# Table of formation energy, volume per atom and density of states near the Fermi level: crystals that contain bromine

I computed the formation energy, volume per atom and density of states near the Fermi level for 10 crystals that contain bromine with PBE+D3(BJ), using the unnamed plane-wave code, and collect the results in the following table.

| crystal | structure | formation energy (eV/atom) | volume per atom (Å³) | DOS within 0.2 eV of the Fermi level (states/eV per atom) |
|---|---|---|---|---|
| InAuBr4 | P3m1 | -0.4892 | 27.9 | 1.1 |
| TaAsBr | R3m | -0.3972 | 21.6 | 1.0 |
| InAgBr4 | P3m1 | -0.6223 | 27.4 | 0.9 |
| AlAuBr4 | R-3m | -0.4953 | 25.1 | 0.9 |
| TaMoBr2N2 | P-6m2 | -0.0853 | 15.4 | 0.8 |
| ScVBr6 | P-31m | -1.4780 | 29.2 | 0.7 |
| TiBr3 | R-3 | -1.4350 | 26.6 | 0.7 |
| Ti2Br3Cl3 | R3 | -1.5677 | 24.7 | 0.7 |
| CuBr2 | C2/m | -0.4508 | 24.5 | 0.7 |
| Sb4As3Br3 | C2/m | -0.2247 | 27.7 | 0.1 |

In this table InAuBr4 has the highest density of states near the Fermi level, 1.1 states/eV per atom, and Sb4As3Br3 the lowest, 0.1 states/eV per atom. No clear tendency links the density of states near the Fermi level to the formation energy among these crystals.